Table: mean nearest-neighbour distance and maximum atomic spin moment for films that contain titanium

I calculated the mean nearest-neighbour distance and maximum atomic spin moment of 13 films that contain titanium with PBE in VASP. The results are in the table.

```
crystal          crystal structure                     film  mean nearest-neighbour distance (Å)  max. spin moment of an atom (μB)
TiBrCl(100)                 P4/nmm                   11.5 Å                               2.6060                             1.677
TiNiO3(0001)                   R-3                   13.8 Å                               1.8938                             1.517
TiNb3Mn2(0001)                   –  11 Å, Ti at the surface                               2.6359                             1.103
TiCoCu2(110)                  Pmmm                    6.5 Å                               2.4113                             0.865
TiCo2Sn(110)               Heusler                    8.6 Å                               2.4825                             0.858
TiWO4(100)                    Imm2                    8.0 Å                               1.8703                             0.762
Ti4AlSi3(001)                    –  10 Å, Al at the surface                               2.5027                             0.552
TiMo2N3(11-20)                   –   9 Å, Ti at the surface                               2.1023                             0.360
Ti3Ni2Mo5(010)                   –  12 Å, Ni at the surface                               2.5629                             0.298
ZrTiCu2(001)                     –  12 Å, Zr at the surface                               2.6265                             0.276
Ti2Mo3N5(11-20)                  –   7 Å, Ti at the surface                               2.0952                             0.271
Ti3SO5(110)                      –   10 Å, S at the surface                               1.9829                             0.264
ZrTiCoSi2(100)               I-4m2                    3.8 Å                               2.4353                             0.073
```

In this table the maximum atomic spin moment and the mean nearest-neighbour distance show no clear relation.